For 12 crystals of space group Pm that contain arsenic, the table gives the lattice parameter a and density as calculated with MACE-MPA-0+D3(BJ). The calculations were run in MACE. The mean atomic mass needs no calculation of this kind, since it follows from the formula of each crystal.

| crystal | a (Å) | mean atomic mass (u) | density (g/cm³) |
|---|---|---|---|
| In3SbAs2 | 7.6610 | 102.7 | 5.57 |
| Ga2In2Sb3As | 7.6200 | 101.2 | 5.56 |
| GaIn5As3P3 | 7.2752 | 80.1 | 5.07 |
| GaIn7As2P6 | 7.2443 | 75.6 | 4.86 |
| Ga3SbAs2 | 7.1438 | 80.1 | 5.39 |
| Al3SbAs2 | 7.1201 | 58.8 | 3.99 |
| Ga3InAs3P | 7.0334 | 72.5 | 5.10 |
| AlGa3In4As2P6 | 7.0076 | 64.4 | 4.53 |
| AlGaIn2AsP3 | 7.0056 | 61.8 | 4.35 |
| Nb2SbAsO8 | 6.3810 | 42.5 | 4.55 |
| Al3BAs4 | 6.3689 | 48.9 | 3.96 |
| Ga5InAs3P3 | 5.6360 | 65.1 | 4.83 |

- Crystals with a higher mean atomic mass mostly have a larger lattice parameter a as well.
- This does not hold for Ga5InAs3P3 and Al3SbAs2. Although Ga5InAs3P3 has a higher mean atomic mass, 65.1 u against 58.8 u, its lattice parameter a of 5.6360 Å is smaller than the 7.1201 Å of Al3SbAs2.
- The smallest lattice parameter a belongs to Ga5InAs3P3, at 5.6360 Å. The largest belongs to In3SbAs2, at 7.6610 Å.
- The lattice parameter a rises steadily along the series Al3SbAs2 7.1201 Å, Ga3SbAs2 7.1438 Å, In3SbAs2 7.6610 Å, in which one element descends its group of the periodic table.